For 13 crystals of three elements, we report the density and mean nearest-neighbour distance as obtained from calculations with PBE, run in GPAW. The mean atomic mass listed here follows from the formula and is therefore independent of the calculations. PBE usually gives volumes slightly larger than measured ones, and so densities that are slightly too low.

| crystal | structure | density (g/cm³) | mean nearest-neighbour distance (Å) | mean atomic mass (u) |
|---|---|---|---|---|
| Si5Sn2C | Pm | 3.9 | 2.23 | 49 |
| K2WBr6 | Fm-3m | 4.2 | 2.80 | 82 |
| NaFeO2 | C2/m | 4.2 | 2.14 | 28 |
| Ti4AlN3 | P6_3/mmc | 4.7 | 2.19 | 33 |
| Y2ZnSe4 | spinel | 4.9 | 2.62 | 80 |
| Co3NiSi8 | I4/mmm | 4.9 | 2.33 | 38 |
| Al2HgTe4 | I-4 | 5.4 | 2.69 | 109 |
| MnAl2Co | P4/mmm | 5.7 | 2.51 | 42 |
| BaTaS3 | P6_3/mmc | 5.8 | 2.69 | 83 |
| Mg6AuPt | P-6m2 | 6.0 | 2.89 | 67 |
| InMo3Se3 | P6_3/m | 6.6 | 2.74 | 91 |
| HfSiC2 | P6_3mc | 7.1 | 1.96 | 58 |
| Hf4AlGa | P4/nbm | 11.1 | 2.81 | 135 |

The mean nearest-neighbour distance is largest for Mg6AuPt, with 2.89 Å, and smallest for HfSiC2, with 1.96 Å. A larger mean nearest-neighbour distance mostly goes together with a higher mean atomic mass in this set, with some exceptions. Set against Al2HgTe4, Mg6AuPt breaks the pattern: with 2.89 Å its mean nearest-neighbour distance is larger than the 2.69 Å of Al2HgTe4, but with 67 u its mean atomic mass is lower than the 109 u of Al2HgTe4. K2WBr6 and Hf4AlGa have nearly the same mean nearest-neighbour distance, 2.80 Å and 2.81 Å, but clearly different mean atomic masses, 82 u and 135 u.